### Elemental crystals: Fermi velocity, Drude plasma energy and product of resistivity and mean free path

Below are 8 elemental crystals with their Fermi velocity, Drude plasma energy and product of resistivity and mean free path, all computed with PBE using Elk.

| crystal | structure | mean Fermi velocity (×10⁵ m/s) | Drude plasma energy (eV) | resistivity × mean free path (×10⁻¹⁶ Ω m²) |
|---|---|---|---|---|
| Ti | fcc | 3.4 | 5.772 | 5.497 |
| Pt | fcc | 4.1 | 8.507 | 3.590 |
| Nb | bcc | 5.5 | 9.096 | 3.959 |
| Rh | fcc | 5.9 | 9.842 | 3.285 |
| Mo | bcc | 7.9 | 8.512 | 6.127 |
| Pb | bcc | 12.8 | 9.231 | 7.840 |
| Au | fcc | 13.3 | 8.730 | 8.668 |
| Pb | fcc | 13.6 | 8.903 | 8.532 |

Au has the largest product of resistivity and mean free path in the table (8.668 ×10⁻¹⁶ Ω m²), and Rh has the smallest product of resistivity and mean free path (3.285 ×10⁻¹⁶ Ω m²). A higher Fermi velocity generally goes with a larger product of resistivity and mean free path here, though not in every case. An exception: Rh has a higher Fermi velocity than Ti (5.9 ×10⁵ m/s against 3.4 ×10⁵ m/s), yet its product of resistivity and mean free path is smaller (3.285 ×10⁻¹⁶ Ω m² against 5.497 ×10⁻¹⁶ Ω m²).